Using the unnamed code and PBE, the mean nearest-neighbour distance and density were calculated for 10 crystals of two elements, as listed in the table below. Keep in mind that the mean atomic mass comes straight from the formula, not from the calculations.

```
crystal	mean nearest-neighbour distance (Å)	density (g/cm³)	mean atomic mass (u)
Ta2Ag (Cmmm)	2.7898	14.475	156.59
SnSb (rock salt)	3.0949	6.735	120.23
Ag3Pd (I4/mmm)	2.8815	10.438	107.51
LuS (rock salt)	2.6919	8.812	103.52
Co7Sn4 (P-6m2)	2.4958	9.100	80.67
RuS2 (Pnnm)	2.2971	5.878	55.06
ScN (P6_3/mmc)	2.1509	3.621	29.48
Ti2O3 (R-3c)	2.0214	4.538	28.75
VO2 (rutile)	1.9222	4.619	27.65
V5O12 (C2)	1.7010	3.012	26.28
```

As a rule, the density and the mean atomic mass go up together here, though not in every case. Co7Sn4 does not fit this tendency. Its density is higher than that of SnSb (9.100 g/cm³ against 6.735 g/cm³), yet its mean atomic mass is lower (80.67 u against 120.23 u). Why is SnSb less dense than Co7Sn4 when its atoms are heavier? Its volume per atom is larger, 29.6 Å³ against 14.7 Å³. Density equals mean atomic mass divided by volume per atom, so the extra room is enough to give SnSb the lower value.